This memo covers 9 crystals that contain carbon. Their density of states near the Fermi level and Fermi velocity were calculated with CP2K using PBE, and the results are tabulated below. All structures were first relaxed at the PBEsol level. Mean atomic mass is included for reference. It is set by the formula and is not a calculated quantity.

```
crystal  structure  DOS within 0.2 eV of the Fermi level (states/eV per atom)  mean Fermi velocity (×10⁵ m/s)  mean atomic mass (u)
NbSiCN         R3m                                                      0.153                           4.785                  36.8
NbC      rock salt                                                      0.357                           8.265                  52.5
TaWC2         R-3m                                                      0.371                           7.587                  97.2
CaGeCO         R3m                                                      1.094                           1.664                  35.2
HfTiCN         R3m                                                      0.296                           6.690                  63.1
HfNbC2        R-3m                                                      0.309                           6.512                  73.9
TaSiC2        R-3m                                                      0.252                           6.749                  58.3
NbVCN         P3m1                                                      0.645                           2.882                  42.5
TaNbCS        Imm2                                                      0.168                           3.274                  79.5
```

Comparing density of states near the Fermi level with mean atomic mass across the table shows no obvious pattern. For density of states near the Fermi level, the extremes are CaGeCO at 1.094 states/eV per atom and NbSiCN at 0.153 states/eV per atom, the former being the highest and the latter the lowest in the table.